## Calculated formation energy and degree of spin polarisation near the Fermi level for crystals that contain platinum

This table covers 14 crystals that contain platinum. Their formation energy and degree of spin polarisation near the Fermi level come from PBE calculations run in the unnamed plane-wave code.

```
crystal             formation energy (eV/atom)  degree of spin polarisation (%)
Al2CoPt (Heusler)                      -0.7629                               12
TiAl2CoPt2 (Amm2)                      -0.7422                                4
GdZnHgPt (F-43m)                       -0.5317                                2
Co3NiPtSi5 (P4mm)                      -0.3202                               46
Mn3Pt3SbP2 (P-6)                       -0.2381                                6
MnNi2Pt (Pmm2)                         -0.2164                                3
Fe4Ni3Pt (Cmmm)                        -0.1077                               46
FeHgPt2 (P4/mmm)                       -0.1041                               52
Mn2Pt3Ir3B2 (P4mm)                     -0.0916                               30
CoPt (R-3m)                            -0.0295                               66
FeNi3PtIr3 (P-4m2)                     -0.0096                                6
CoCuAuPt (Pmm2)                         0.0051                               70
Fe2Co3Pt3 (R3m)                         0.0132                               63
Ni3Pt (Fm-3m)                           0.0496                               50
```

Of all entries, Ni3Pt reaches the highest formation energy (0.0496 eV/atom) and Al2CoPt the lowest (-0.7629 eV/atom). In most pairs, the crystal with the higher formation energy also has the higher degree of spin polarisation near the Fermi level. The tendency fails for MnNi2Pt and Al2CoPt. Although MnNi2Pt has the higher formation energy, -0.2164 eV/atom against -0.7629 eV/atom, its degree of spin polarisation near the Fermi level of 3 % is lower than the 12 % of Al2CoPt.